Densities of states near the Fermi level across a set of crystals that contain nitrogen

None of the values in this table are measured. The densities of states near the Fermi level of these 15 crystals that contain nitrogen come from LDA calculations carried out in FLEUR MaX-R8.1. Before these calculations, the structures had been relaxed with PBEsol, which is not the method used for the values here. One column is not a result of the calculations at all: the mean atomic mass is given by the formula.

```
crystal           mean atomic mass (u)  DOS within 0.2 eV of the Fermi level (states/eV per atom)
Ti4C3N (Pm-3m)                    30.2                                                      0.224
YSc2N3 (I4/mmm)                   36.8                                                      0.027
Cu2IrReN6 (R-3)                   59.0                                                      0.601
ZrHfTiN3 (I4mm)                   59.9                                                      0.348
TaCrN2 (P4/mmm)                   65.2                                                      0.431
TiTa2N3 (P-6m2)                   75.3                                                      0.426
TaMoN2 (Imm2)                     76.2                                                      0.340
TaMoN2 (P-3m1)                    76.2                                                      0.385
WMoN2 (P6_3/mmc)                  77.0                                                      0.359
ZrHf2C2N (P3m1)                   81.0                                                      0.170
TiWN (P3m1)                       81.9                                                      0.401
Ta2MoN3 (P-6m2)                   83.3                                                      0.391
TaN (WC type)                     97.5                                                      0.038
TaW3CN3 (P3m1)                    98.3                                                      0.380
GaHg3N (Pm-3m)                   137.1                                                      0.504
```

The density of states near the Fermi level runs from 0.027 states/eV per atom for YSc2N3 up to 0.601 states/eV per atom for Cu2IrReN6. If you look for a link between density of states near the Fermi level and mean atomic mass in these data, you will not find a clear one.

Keep in mind that such calculations say nothing about whether every one of these crystals can actually be made, and some are known only on paper.